The table lists the band gap, density of states near the Fermi level and surface energy of 14 films that contain zinc, as calculated with PBE in VASP.

| crystal | crystal structure | film | band gap (eV) | DOS within 0.2 eV of the Fermi level (states/eV per atom) | surface energy (J/m²) |
|---|---|---|---|---|---|
| ZnPtSn2(10-10) | P-3m1 | 3.8 Å | 0.000 | 0.7 | 0.595 |
| BaZn2Ga2(100) | P4/nmm | 6.8 Å | 0.000 | 0.7 | 0.715 |
| ZnAl2Ni(100) | P2_1/m | 18.6 Å | 0.000 | 0.4 | 1.120 |
| Mg2ZnPd(110) | Heusler | 6.9 Å | 0.000 | 0.4 | 0.880 |
| Mg4ZnPd(100) | C2/m | 20.1 Å | 0.000 | 0.4 | 0.739 |
| Mg2Zn(001) | C2/c | 5.0 Å | 0.000 | 0.5 | 0.595 |
| Zn2NiCu(110) | P4/mmm | 5.8 Å | 0.000 | 0.5 | 1.335 |
| ZnCo(10-10) | NiAs type | 9.0 Å | 0.000 | 0.9 | 1.099 |
| Zn2Cu5(11-20) | R-3m | 5.3 Å | 0.000 | 0.3 | 1.272 |
| Mg3ZnIn2(010) | P-62m | 19.9 Å | 0.000 | 0.4 | 0.558 |
| NbZn3(111) | Cu3Au type | 4.5 Å | 0.000 | 0.9 | 1.458 |
| TiZn2Ni2Au(110) | P4mm | 6.3 Å | 0.000 | 0.7 | 1.311 |
| ZnIn2(101) | I4/mcm | 4.3 Å | 0.000 | 0.6 | 0.482 |
| CaZn2Si2(100) | Imm2 | 8.2 Å | 0.000 | 0.4 | 0.827 |

No consistent tendency links the density of states near the Fermi level to the surface energy among the listed crystals. NbZn3(111) shows the highest surface energy of the table and ZnIn2(101) the lowest. Among the listed crystals, 3 contain nickel. Their mean surface energy is 1.255 J/m², compared with 0.838 J/m² for the rest.